Calculated longitudinal speed of sound, volume per atom, Young's modulus and bulk modulus of crystals that contain niobium

The following table gives calculated longitudinal speed of sound, volume per atom, Young's modulus and bulk modulus for 10 crystals that contain niobium. The calculations used MACE-MPA-0 as implemented in MACE 0.3.16.

```
crystal,longitudinal speed of sound (km/s),volume per atom (Å³),Young's modulus (GPa),bulk modulus (GPa)
Ti4NbN5 (I4/mmm),8.7,9.8,368.9,256.35
Hf2NbO6 (P-3m1),6.6,10.8,270.0,271.74
Hf2TiNbO8 (Cmmm),6.6,12.2,218.6,197.04
Hf3NbC4 (R-3m),7.0,12.2,484.6,292.20
LuScTaNbO8 (P2),5.8,12.4,160.5,153.07
HfNbGe2O8 (C222),5.7,12.8,120.2,134.52
KYNb2O6 (P4/mmm),7.1,13.2,171.0,177.09
NbVSi2 (Pmmm),6.9,14.5,187.5,181.48
MgNb2S4 (Pnnm),6.1,18.0,139.4,89.08
TaNbAs4 (P2/c),5.4,18.2,205.6,146.04
```

Among the crystals listed, Hf3NbC4 has the highest bulk modulus, at 292.20 GPa, and MgNb2S4 the lowest bulk modulus, at 89.08 GPa. In most pairs of crystals, the one whose bulk modulus is higher also has the higher Young's modulus. One departure from the trend concerns KYNb2O6 and TaNbAs4. The bulk modulus is 177.09 GPa for KYNb2O6 and 146.04 GPa for TaNbAs4, while the Young's modulus is 171.0 GPa and 205.6 GPa respectively, so the Young's modulus of KYNb2O6 is lower.